This table lists the volume per atom, formation energy and density of 10 crystals that contain gallium, calculated with PBEsol in GPAW. No calculation is needed for the mean atomic mass, since the formula fixes it.

```
crystal            volume per atom (Å³)  mean atomic mass (u)  formation energy (eV/atom)  density (g/cm³)
GaCoAgAu (P4mm)                  14.529                108.37                      -0.020             12.4
V2Ga2CoRe3 (R3m)                 13.418                107.36                      -0.087             13.3
Ga5SbAs6 (P3m1)                  24.528                 76.66                      -0.152              5.2
AlGaAg2Te4 (P3m1)                30.311                102.86                      -0.157              5.6
Ga3Os (P4_2/mnm)                 17.749                 99.85                      -0.260              9.3
LiGa2Ru (Heusler)                13.475                 61.86                      -0.350              7.6
Hf3ZnGa3Co2 (P-6)                15.412                103.10                      -0.547             11.1
Be2GaCuS4 (I-42m)                16.351                 34.94                      -0.837              3.5
AlGaS3 (Cm)                      18.921                 38.58                      -0.844              3.4
Na3GaF6 (Fm-3m)                  13.459                 25.27                      -2.677              3.1
```

The formation energy and the mean atomic mass mostly move together, so a higher formation energy usually means a higher mean atomic mass. Compare Ga5SbAs6 with Hf3ZnGa3Co2. Although the formation energy of Ga5SbAs6 is higher (-0.152 eV/atom against -0.547 eV/atom), its mean atomic mass is lower, at 76.66 u against 103.10 u.